# Calculated formation energy and transverse speed of sound for crystals that contain germanium

Using VASP 6.6.1 with HSE06, we obtained the formation energy and transverse speed of sound of 8 crystals that contain germanium, listed in the table below.

| crystal | structure | formation energy (eV/atom) | transverse speed of sound (km/s) |
|---|---|---|---|
| CdGeP2 | I-42d | -0.1539 | 2.964 |
| MgGeSbAs | I2_12_12_1 | -0.2226 | 2.398 |
| MgGeAsP | I2_12_12_1 | -0.3651 | 3.002 |
| Ca2SiGeO6 | Fm-3m | -2.6272 | 5.625 |
| Nb2Co2SiGe | P-4m2 | -0.5011 | 3.962 |
| CaGeO3 | cubic perovskite | -2.3045 | 5.102 |
| Mg2Ge2SbAs2P | C2 | -0.2937 | 2.646 |
| ZrHfSiGeO8 | I-4m2 | -3.0457 | 4.077 |

The transverse speed of sound and the formation energy tend to move in opposite directions. Where the transverse speed of sound is higher, the formation energy is mostly lower. An exception appears between CdGeP2 (transverse speed of sound 2.964 km/s, formation energy -0.1539 eV/atom) and MgGeSbAs (transverse speed of sound 2.398 km/s, formation energy -0.2226 eV/atom). The transverse speed of sound is higher for CdGeP2, but its formation energy is higher.